# Minimum direct gap, electron affinity and surface energy relative to the bulk and H2 of films with (110) faces from calculation

We report the minimum direct gap, electron affinity and surface energy relative to the bulk and H2 of 9 films with (110) faces. Each value was calculated with PBE, as implemented in VASP.

```
crystal	crystal structure	film	minimum direct gap (eV)	electron affinity (eV)	surface energy against bulk and H2 (J/m²)
C(110)	diamond	5.1 Å, H-capped	2.35	1.2	-0.81
SnC(110)	zinc blende	7.2 Å, H-capped	2.03	2.6	-0.24
SiC(110)	zinc blende	7.8 Å, H-capped	2.19	3.0	-0.08
Si2Sn(110)	Imma	9.7 Å, H-capped	1.53	3.6	0.13
Si(110)	diamond	15.5 Å, H-capped	0.90	3.8	0.14
SiGe(110)	zinc blende	7.8 Å, H-capped	1.27	3.3	0.23
SiSn(110)	zinc blende	8.6 Å, H-capped	1.26	3.5	0.28
GeSn(110)	zinc blende	10.8 Å, H-capped	0.28	4.2	0.43
SiGeSn2(110)	C2/m	6.1 Å, H-capped	1.66	3.6	0.48
```

SiGeSn2(110) has the highest surface energy relative to the bulk and H2 in the table, and C(110) has the lowest surface energy relative to the bulk and H2. A higher surface energy relative to the bulk and H2 is, in most cases, accompanied by a larger electron affinity.

Compared with Si2Sn(110), SiGe(110) has a higher surface energy relative to the bulk and H2 (0.23 J/m² against 0.13 J/m²) but a smaller electron affinity (3.3 eV against 3.6 eV), contrary to the trend. The mean surface energy relative to the bulk and H2 is -0.38 J/m² among the 3 crystals that contain carbon and 0.28 J/m² among the rest.